We calculated the density, density of states near the Fermi level and formation energy of 19 crystals of space group P4/nmm with r2SCAN in the unnamed code. The results are collected in the table below. Calculations of this kind do not show whether all of these crystals can be made. Some of them exist only on paper.

| crystal | density (g/cm³) | DOS within 0.2 eV of the Fermi level (states/eV per atom) | formation energy (eV/atom) |
|---|---|---|---|
| ThCu2Pb2 | 11.562 | 0.31 | -0.127 |
| TaSiGe | 10.186 | 0.26 | -0.250 |
| TaPd | 14.558 | 0.50 | -0.376 |
| SrCu2Sb2 | 6.788 | 0.31 | -0.506 |
| ThCu2Ge2 | 9.534 | 0.26 | -0.520 |
| LaAlGe | 5.734 | 0.60 | -0.543 |
| ThCu2Si2 | 8.323 | 0.25 | -0.559 |
| BaMgGe | 4.511 | 0.08 | -0.643 |
| ZrTaSi | 9.159 | 0.40 | -0.761 |
| YTiGe | 5.519 | 0.92 | -0.796 |
| YPt2Ge2 | 11.241 | 0.49 | -0.942 |
| CaNiBN | 4.403 | 0.13 | -0.980 |
| YScSb | 5.520 | 0.81 | -1.029 |
| ZrMoN2 | 8.092 | 0.67 | -1.051 |
| YAlPt2P | 9.993 | 0.57 | -1.106 |
| ThP2 | 7.370 | 0.38 | -1.177 |
| HfTaN2 | 14.471 | 0.31 | -1.427 |
| LaFeAsO | 6.889 | 0.45 | -1.841 |
| LuO2 | 10.706 | 0.31 | -2.925 |

- Knowing the density of states near the Fermi level of a crystal in this table does not tell us much about its formation energy.
- Of all crystals in the table, YTiGe has the highest density of states near the Fermi level and BaMgGe the lowest.
- Split the table in two groups. The 4 crystals that contain yttrium have a mean density of states near the Fermi level of 0.70 states/eV per atom, and all others have a mean of 0.35 states/eV per atom.